For 10 crystals that contain caesium, the formation energy and mean nearest-neighbour distance given below were calculated with MACE-MPA-0 using MACE 0.3.16. The column for mean atomic mass reflects the formula alone, not the calculations.

```
crystal      structure  formation energy (eV/atom)  mean atomic mass (u)  mean nearest-neighbour distance (Å)
CsP2       cubic Laves                      0.4466                 64.95                               3.1207
CsBi2      cubic Laves                     -0.2885                183.62                               3.6633
CsAu3Se2         P-3m1                     -0.4895                146.96                               2.7180
Cs2Pd3Se4         Fmmm                     -0.7626                100.11                               2.7695
CsLiNb2S6          R32                     -0.8134                 51.80                               2.5530
Cs2SnI6          Fm-3m                     -1.0932                127.33                               3.2182
CsInI2           P-3m1                     -1.1122                125.38                               3.6541
CsCuCl2         P4/nmm                     -1.2533                 66.84                               2.6643
Cs6IClO2         P-6m2                     -1.4154                 99.18                               3.0813
CsLiSO4           P6_3                     -2.0548                 33.70                               1.8039
```

- The largest mean nearest-neighbour distance, 3.6633 Å, belongs to CsBi2, the smallest, 1.8039 Å, to CsLiSO4.
- Mean nearest-neighbour distance and mean atomic mass tend to rise together, a larger mean nearest-neighbour distance mostly going with a higher mean atomic mass.
- CsP2 departs from this: its mean nearest-neighbour distance is larger than that of CsAu3Se2 (3.1207 Å against 2.7180 Å), yet its mean atomic mass is lower (64.95 u against 146.96 u).